The table lists the distance to the site's neighbours, density of states near the Fermi level and change in volume per atom of 10 point defects in crystals that contain copper. All values come from calculations with r2SCAN in the unnamed plane-wave code.

```
crystal      crystal structure                      defect  mean distance to neighbours (Å)  DOS within 0.4 eV of the Fermi level (states/eV per atom)  change in volume (%)
CuAg5Sn2                    Pm                    12.5% Cd                           2.9382                                                      0.270                  -0.8
CuAuSn2                  P-6m2  Bi-doped, cell of 32 atoms                           2.9370                                                      0.319                   0.9
Cu5AgSn2                  Pmm2  In-doped, cell of 32 atoms                           2.9205                                                      0.231                   1.8
Al2Cu                   I4/mcm                    3.12% Ni                           2.8528                                                      0.328                  -0.9
CuAg2Pd3Sn2               Pmm2                      25% As                           2.8320                                                      0.379                  -1.1
Cu3Sn                 P6_3/mmc  Ni-doped, cell of 24 atoms                           2.6790                                                      0.288                  -0.7
Al3Cu2                   P-3m1  In-doped, cell of 30 atoms                           2.6002                                                      0.231                   1.9
ThCu2                   P6/mmm                    8.33% Co                           2.5452                                                      0.693                  -0.2
SrCuP                 P6_3/mmc  Ge-doped, cell of 24 atoms                           2.4247                                                      0.136                   1.5
SrCu2O3                   Cmmm  Ag-doped, cell of 36 atoms                           2.1057                                                      0.303                   1.3
```

The table shows a tendency for the change in volume per atom to be smaller when the density of states near the Fermi level is higher. One exception involves Bi-doped CuAuSn2 and CuAg5Sn2 with 12.5% Cd. The density of states near the Fermi level of Bi-doped CuAuSn2 (0.319 states/eV per atom) exceeds that of CuAg5Sn2 with 12.5% Cd (0.270 states/eV per atom), while its change in volume per atom (0.9 %) is larger than that of CuAg5Sn2 with 12.5% Cd (-0.8 %). Likewise, ThCu2 with 8.33% Co has a higher density of states near the Fermi level than Al2Cu with 3.12% Ni (0.693 states/eV per atom against 0.328 states/eV per atom) and still a larger change in volume per atom (-0.2 % against -0.9 %).